Computed density of states near the Fermi level and work function of films that contain indium

The density of states near the Fermi level and work function of 8 films that contain indium were calculated with r2SCAN+rVV10 in VASP 6.6.1 and are gathered in the table that follows. Atomic positions and cells were taken from a prior relaxation with PBEsol.

| crystal | crystal structure | film | DOS within 0.2 eV of the Fermi level (states/eV per atom) | work function (eV) |
|---|---|---|---|---|
| InAu2Sb(100) | Pmmn | 6.6 Å | 0.304 | 4.67 |
| Al3Ga5In2Au5(110) | – | 11 Å, In at the surface | 0.306 | 4.42 |
| InAg(100) | – | 7 Å, In at the surface | 0.356 | 4.30 |
| In4Cu(110) | Ccce | 11.0 Å | 0.361 | 4.22 |
| In4Au(100) | C2/m | 12.3 Å | 0.441 | 4.21 |
| La5Al3In2Ge5(110) | – | 8 Å, In at the surface | 0.478 | 3.72 |
| Y3Mg3InTl2(10-10) | – | 13 Å, In at the surface | 0.614 | 3.55 |
| Zr2InC(11-20) | P6_3/mmc | 8.3 Å | 0.718 | 3.15 |

At 0.718 states/eV per atom, the density of states near the Fermi level of Zr2InC(11-20) is the highest listed, whereas that of InAu2Sb(100), at 0.304 states/eV per atom, is the lowest. Sorted by density of states near the Fermi level, the crystals line up in the reverse of their order by work function, and this holds for every one of them. Averaged over the 3 crystals that contain gold, the density of states near the Fermi level is 0.350 states/eV per atom, against 0.505 states/eV per atom for the rest.